I calculated the Fermi velocity, mean nearest-neighbour distance and density of states near the Fermi level for 13 crystals that contain aluminium with MS1, using VASP, and put the results in the table below.

| crystal | mean Fermi velocity (×10⁵ m/s) | mean nearest-neighbour distance (Å) | DOS within 0.2 eV of the Fermi level (states/eV per atom) |
|---|---|---|---|
| Al2RhRu (Heusler) | 9.104 | 2.5770 | 0.256 |
| Al2NiRu (Heusler) | 4.262 | 2.5316 | 0.385 |
| Al2CuIr (Heusler) | 8.336 | 2.5819 | 0.352 |
| Al2RhIr (Heusler) | 4.437 | 2.5824 | 0.307 |
| AlCu3 (Fm-3m) | 12.047 | 2.4952 | 0.259 |
| Al2CoIr (Heusler) | 3.029 | 2.5299 | 0.424 |
| AlMo (Cmmm) | 6.923 | 2.6905 | 0.526 |
| TiAl (P4/mmm) | 4.215 | 2.8169 | 0.750 |
| AlPd (CsCl type) | 10.007 | 2.6380 | 0.309 |
| Al2PtIr (Heusler) | 5.143 | 2.6183 | 0.591 |
| Al2CoRu (Heusler) | 7.578 | 2.5226 | 0.300 |
| NbAl (Cmmm) | 5.729 | 2.8143 | 0.418 |
| Ti2AlMo (P4/mmm) | 3.712 | 2.7345 | 0.639 |

- Of all the crystals listed, TiAl has the largest mean nearest-neighbour distance and AlCu3 the smallest mean nearest-neighbour distance: 2.8169 Å and 2.4952 Å, respectively.
- Crystals with a higher density of states near the Fermi level mostly have a larger mean nearest-neighbour distance as well, though not in every case.
- Al2CoIr doesn't fit that tendency. Its density of states near the Fermi level is higher than that of Al2RhIr (0.424 states/eV per atom against 0.307 states/eV per atom), yet its mean nearest-neighbour distance is smaller (2.5299 Å against 2.5824 Å).